## Calculated maximum atomic spin moment and formation energy of crystals of space group P-3m1

The following values of the maximum atomic spin moment and formation energy refer to 8 crystals of space group P-3m1 and were obtained from PBE+U calculations performed with VASP.

| crystal | max. spin moment of an atom (μB) | formation energy (eV/atom) |
|---|---|---|
| Rb3NaNi2F8 | 1.83 | -2.63 |
| Cs2Ni2Sb2O7 | 2.04 | -1.48 |
| Rb2Ni2Sb2O7 | 2.05 | -1.48 |
| K2Ni2Sb2O7 | 2.05 | -1.49 |
| Ba3Ta2VO9 | 2.56 | -3.34 |
| BaCr2Si2O8 | 2.85 | -2.76 |
| Ti2CrAg6F18 | 2.94 | -2.45 |
| Eu3Ga4Si6 | 6.71 | -0.28 |

The largest maximum atomic spin moment in the table belongs to Eu3Ga4Si6 (6.71 μB), the smallest to Rb3NaNi2F8 (1.83 μB). For this set of crystals, knowing the maximum atomic spin moment gives little indication of the formation energy. A mean maximum atomic spin moment of 1.99 μB is found for the 4 entries that contain nickel, compared with 3.77 μB for the rest of the table.

Calculations of this kind do not establish whether all of these crystals can be made, and some of them exist only on paper.